This table records the calculated elastic constant C13, heat capacity at 300 K, volume per atom and Poisson's ratio for 9 crystals that contain silicon. All calculations were done with PET-OMAD-S in UPET.

| crystal | structure | C13 (GPa) | isobaric heat capacity at 300 K (J/(K·mol of atoms)) | volume per atom (Å³) | Poisson's ratio |
|---|---|---|---|---|---|
| MoSi3C4 | P3m1 | 107.7 | 15.54 | 10.91 | 0.288 |
| SiGeO4 | I-4 | 19.7 | 16.51 | 15.47 | 0.113 |
| Si5Ge3 | P-4m2 | 56.9 | 21.28 | 20.89 | 0.252 |
| ScCo2Si2 | I4/mmm | 107.2 | 21.39 | 13.23 | 0.256 |
| Si2GeSn | P-4m2 | 49.1 | 22.13 | 23.96 | 0.266 |
| ScCu2Si2 | I4/mmm | 91.1 | 22.55 | 14.27 | 0.288 |
| SiGe2Sn | P-4m2 | 45.9 | 22.95 | 24.64 | 0.294 |
| LaAlSi | I4_1md | 57.5 | 23.18 | 22.25 | 0.265 |
| ZnCu2SiSe4 | I-42m | 59.3 | 23.34 | 20.73 | 0.321 |

In this set, the elastic constant C13 was highest for MoSi3C4, with 107.7 GPa, and lowest for SiGeO4, with 19.7 GPa. Crystals with a higher elastic constant C13 mostly had a smaller volume per atom. The tendency did not hold for LaAlSi and SiGeO4. Although the elastic constant C13 of LaAlSi was higher (57.5 GPa, compared with 19.7 GPa), its volume per atom came out larger (22.25 Å³, compared with 15.47 Å³). Among the crystals in the table, 4 contain germanium. Their mean elastic constant C13 came to 42.9 GPa, while the remaining crystals averaged 84.6 GPa.